Computed maximum atomic spin moment and maximum gap near the Fermi level in a set of point defects in crystals that contain calcium

The following values of maximum atomic spin moment and maximum gap near the Fermi level were obtained by calculation for 14 point defects in crystals that contain calcium. All calculations used PBEsol as implemented in VASP.

<table>
<tr><th>crystal</th><th>crystal structure</th><th>defect</th><th>max. spin moment of an atom (μB)</th><th>max. gap near the Fermi level (eV)</th></tr>
<tr><td>CsCaF3</td><td>cubic perovskite</td><td>Bi-doped, cell of 35 atoms</td><td>0.38</td><td>4.0</td></tr>
<tr><td>Ca4Sb2Se</td><td>P-6m2</td><td>12.5% Sn</td><td>0.06</td><td>0.3</td></tr>
<tr><td>CaCO3</td><td>R-3c</td><td>C vacancy, cell of 39 atoms</td><td>1.02</td><td>3.0</td></tr>
<tr><td>CaMoO4</td><td>I4_1/a</td><td>6.25% N</td><td>0.46</td><td>2.3</td></tr>
<tr><td>Ca3PI3</td><td>I4_132</td><td>Se-doped, cell of 28 atoms</td><td>0.12</td><td>1.8</td></tr>
<tr><td>CaWO4</td><td>I4_1/a</td><td>25% Bi</td><td>0.28</td><td>3.4</td></tr>
<tr><td>Na3CaLuSe4</td><td>P-43m</td><td>Na-on-Lu antisite, cell of 36 atoms</td><td>0.19</td><td>2.3</td></tr>
<tr><td>CaV2O6</td><td>C2/m</td><td>Ti-doped, cell of 27 atoms</td><td>0.36</td><td>2.6</td></tr>
<tr><td>CaF2</td><td>fluorite</td><td>Ti-doped, cell of 48 atoms</td><td>1.67</td><td>6.0</td></tr>
<tr><td>CaMgS2</td><td>R-3m</td><td>Cu-doped, cell of 28 atoms</td><td>0.39</td><td>2.2</td></tr>
<tr><td>Ca3MnO4</td><td>C2/m</td><td>8.33% Sc, +0.5% biaxial strain in the (010) plane</td><td>4.31</td><td>0.8</td></tr>
<tr><td>Ca6MnN5</td><td>P6_3/mcm</td><td>F interstitial, cell of 25 atoms</td><td>1.67</td><td>0.7</td></tr>
<tr><td>CaMgSi2O6</td><td>C2/c</td><td>Cu-doped, cell of 40 atoms</td><td>0.66</td><td>3.2</td></tr>
<tr><td>Ca6PtO8</td><td>Fm-3m</td><td>N-doped, cell of 60 atoms</td><td>0.32</td><td>1.7</td></tr>
</table>

The maximum atomic spin moment does not follow the maximum gap near the Fermi level in any evident way here. The largest maximum gap near the Fermi level in the table is that of Ti-doped CaF2, at 6.0 eV, and the smallest is that of Ca4Sb2Se with 12.5% Sn, at 0.3 eV.